**Table of computed band gaps for crystals that contain sodium**

Calculations with PBEsol in Quantum ESPRESSO 7.5 provided the band gaps of the 11 crystals that contain sodium collected in the following table. Of the quantities listed, the mean atomic mass alone is taken from the formula and not from the calculations.

\begin{tabular}{lrrr}
\hline
crystal & structure & mean atomic mass (u) & band gap (eV) \\
\hline
Na6SeC & P-6m2 & 29 & 0.0 \\
NaYPd10 & P6/mmm & 98 & 0.0 \\
Na2SeO3 & P321 & 29 & 4.0 \\
Na3In3P2 & Pmmm & 59 & 0.0 \\
NaPb & CsCl type & 115 & 0.0 \\
NaBiS2 & Fdd2 & 74 & 0.8 \\
NaLiTi2O4 & C2/m & 24 & 0.0 \\
Na2Mg2SbAs & Pccm & 49 & 1.0 \\
Na3Sb & I4/mmm & 48 & 0.5 \\
Na3LiGe4 & Pnma & 46 & 0.9 \\
Na2Ge2Se5 & Cmcm & 65 & 1.5 \\
\hline
\end{tabular}

Taken as a group, the 3 crystals that contain selenium reach a mean band gap of 1.8 eV. The mean for the rest of the table is 0.4 eV. Within this table, the mean atomic mass and the band gap show no clear relation to each other.